In this exercise we look at 11 crystals of space group P3m1. Their mean nearest-neighbour distance, minimum optical phonon frequency and Debye temperature were calculated with PET-OMat-S+D3(BJ), using UPET, and are listed in the table.

```
crystal     mean nearest-neighbour distance (Å)  min. optical phonon at Γ (cm⁻¹)  elastic Debye temperature (K)
Cd3TeSeS                                  2.642                               19                            172
AlInSbAs                                  2.611                               34                            246
Mg3Zn3Te5S                                2.606                               21                            206
Mg6Te2Se3S                                2.567                               20                            211
Zn2CdTeSe2                                2.530                               27                            206
BeCd2Te2Se                                2.521                               17                            184
AlGa2In3P6                                2.418                               36                            345
YScInN3                                   2.313                              106                            568
InBSbP                                    2.191                               64                            330
GaInN2                                    2.004                              109                            477
GaAlN2                                    1.910                              182                            742
```

- A higher Debye temperature mostly goes with a higher minimum optical phonon frequency in this table.
- Against this tendency, Mg6Te2Se3S has a higher Debye temperature than Zn2CdTeSe2 (211 K against 206 K) and still a lower minimum optical phonon frequency (20 cm⁻¹ against 27 cm⁻¹).
- Averaged over the 3 crystals that contain nitrogen, the Debye temperature is 596 K, compared with 238 K for the rest.
- For the Debye temperature, the extremes are GaAlN2 at 742 K and Cd3TeSeS at 172 K.